# Table of formation energy and mean nearest-neighbour distance for crystals that contain silver

The table below lists the formation energy and mean nearest-neighbour distance of 15 crystals that contain silver. All values were calculated with PBE in GPAW.

| crystal | structure | formation energy (eV/atom) | mean nearest-neighbour distance (Å) |
|---|---|---|---|
| NaAgPdH4 | P4/nmm | -0.024 | 1.88 |
| CuAgF4 | P2_1/c | -1.292 | 1.92 |
| Ag2B | rutile | 0.778 | 2.21 |
| Cu4AgAs3S4 | Pm | -0.104 | 2.29 |
| CsAgF3 | I4/mcm | -1.866 | 2.33 |
| AgGaS2 | I-42d | -0.516 | 2.39 |
| Al2NiAg | P-6m2 | -0.265 | 2.55 |
| CuAgPt | half-Heusler | 0.246 | 2.56 |
| In3Ni4Ag3 | P2/m | 0.051 | 2.60 |
| Al2CoAg | Heusler | -0.169 | 2.63 |
| SrAgHSe | P4/nmm | -0.781 | 2.65 |
| AlCu2Ag | P2/m | -0.045 | 2.69 |
| Cu2AgSn | P3m1 | 0.088 | 2.70 |
| ZnAg2 | I4/mmm | -0.039 | 2.79 |
| In2Ag | I4/mmm | 0.013 | 3.05 |

Across the table, the formation energy did not follow the mean nearest-neighbour distance in any clear way. Cu4AgAs3S4 (2.29 Å) and CsAgF3 (2.33 Å) were nearly matched in mean nearest-neighbour distance, but not in formation energy, where Cu4AgAs3S4 had -0.104 eV/atom and CsAgF3 had -1.866 eV/atom.